**Mean nearest-neighbour distance and density of crystals of two elements**

Calculated with rSCAN in GPAW 26.7.0, the mean nearest-neighbour distance and density of 10 crystals of two elements are summarized in the following table. The column of mean atomic masses follows from the composition alone and required no calculation.

```
crystal    structure  mean atomic mass (u)  mean nearest-neighbour distance (Å)  density (g/cm³)
InAs     zinc blende                    95                                2.643            5.545
BAs      zinc blende                    43                                2.071            5.203
InN         wurtzite                    64                                2.156            6.910
FeMo       CsCl type                    76                                2.613            9.172
MnGa4          Im-3m                    67                                2.409            6.441
CaZn5         P6/mmm                    61                                2.662            6.000
TiO2        fluorite                    27                                2.076            4.815
BaC2          I4/mmm                    54                                1.836            3.853
Na2Pt       P6_3/mmc                    80                                2.890            6.399
TiC        rock salt                    30                                2.162            4.922
```

Crystals with a larger mean nearest-neighbour distance tend to have a higher mean atomic mass as well. One departure from this trend involves CaZn5 and FeMo: although the mean nearest-neighbour distance of CaZn5 is larger (2.662 Å versus 2.613 Å), its mean atomic mass, 61 u, is lower than that of FeMo, 76 u.